Here we give the shear modulus, transverse speed of sound and volume per atom of 15 crystals that contain antimony. The values come from PET-OMAD-S calculations in UPET 0.3.1.

```
crystal,structure,shear modulus (GPa),transverse speed of sound (km/s),volume per atom (Å³)
Al4In4Sb7As,Fmm2,23.45,2.159,30.82
Al4Bi2SbAs,P-42m,24.80,2.181,28.76
SrAuSb,P6_3/mmc,30.80,1.931,27.23
Al2GaSb2As,P3m1,29.36,2.535,26.79
AuSbTe2,R3m,17.96,1.409,26.34
Sc4Bi3Sb,Pm-3m,35.65,2.179,25.67
AlGa2InSbAs3,Cm,30.47,2.441,25.49
Y2SbP,P4/mmm,43.60,2.845,25.48
In2BSb2P,I-4m2,26.94,2.191,25.39
La2ZnAgSb4,P-4m2,26.67,1.858,25.19
IrSb3,Im-3,57.32,2.486,24.96
Ga4SbAs2P,Pmm2,35.66,2.623,23.29
Sr3Zn6SbAs5,P31m,30.82,2.336,22.57
LiSbS2,R-3m,22.64,2.366,19.80
TaSbO5,Cmmm,55.49,3.369,18.57
```

Crystals with a higher shear modulus mostly have a higher transverse speed of sound as well. There are exceptions. Compare SrAuSb and LiSbS2: shear modulus 30.80 GPa and 22.64 GPa, transverse speed of sound 1.931 km/s and 2.366 km/s. Here the crystal with the higher shear modulus has the lower transverse speed of sound, against the trend. These calculations do not show whether all of these crystals can be made. Some of them exist only on paper.